Point defects in crystals that contain indium compared by maximum shift of a host atom and outward shift of the neighbours

Calculated values of maximum shift of a host atom and outward shift of the neighbours are tabulated for 11 point defects in crystals that contain indium. The method is PBEsol and the program VASP 6.6.1.

<table>
<tr><th>crystal</th><th>crystal structure</th><th>defect</th><th>max. shift of a host atom (Å)</th><th>mean outward shift of neighbours (Å)</th></tr>
<tr><td>In2SbAs</td><td>R3m</td><td>In vacancy (next to 1 As and 3 Sb), cell of 27 atoms</td><td>0.6</td><td>-0.56</td></tr>
<tr><td>In3SbAs2</td><td>P3m1</td><td>As vacancy (site 1 of 4), cell of 35 atoms</td><td>0.6</td><td>-0.36</td></tr>
<tr><td>Sc5In2N7</td><td>C2/m</td><td>In vacancy, cell of 27 atoms</td><td>0.1</td><td>0.10</td></tr>
<tr><td>LiInAg2</td><td>Heusler</td><td>Li vacancy, cell of 31 atoms</td><td>0.0</td><td>-0.04</td></tr>
<tr><td>Ga4InAs5</td><td>R3m</td><td>As vacancy (site 2 of 5), cell of 29 atoms</td><td>0.5</td><td>-0.34</td></tr>
<tr><td>In2AsP</td><td>P3m1</td><td>In vacancy (next to 1 As and 3 P), cell of 35 atoms</td><td>0.5</td><td>-0.26</td></tr>
<tr><td>ZrHf6InN8</td><td>Fm-3m</td><td>Hf vacancy, cell of 31 atoms</td><td>0.1</td><td>0.07</td></tr>
<tr><td>AlGaIn2O6</td><td>Cm</td><td>Ga-on-In antisite (site 1 of 2), cell of 30 atoms</td><td>0.2</td><td>-0.12</td></tr>
<tr><td>YIn3N4</td><td>Pm-3m</td><td>Y vacancy, cell of 31 atoms</td><td>0.1</td><td>0.06</td></tr>
<tr><td>Sc2AlIn2N5</td><td>C2/m</td><td>Al-on-In antisite, cell of 30 atoms</td><td>0.2</td><td>-0.10</td></tr>
<tr><td>Al2GaIn3N6</td><td>P3m1</td><td>Ga-on-Al antisite (site 2 of 2), cell of 36 atoms</td><td>0.1</td><td>0.05</td></tr>
</table>

Of all the entries, the In vacancy in Sc5In2N7 has the largest outward shift of the neighbours, at 0.10 Å. The smallest is that of the In vacancy in In2SbAs, at -0.56 Å. There is a general tendency for the maximum shift of a host atom to decrease as the outward shift of the neighbours increases.

The tendency does not hold for the In vacancy in Sc5In2N7 and the Li vacancy in LiInAg2. Although the In vacancy in Sc5In2N7 has the larger outward shift of the neighbours of the two (0.10 Å, -0.04 Å), its maximum shift of a host atom of 0.1 Å is larger than the 0.0 Å of the Li vacancy in LiInAg2. Crystals that contain arsenic (4 of them) have an average outward shift of the neighbours of -0.38 Å, and the others one of 0.00 Å.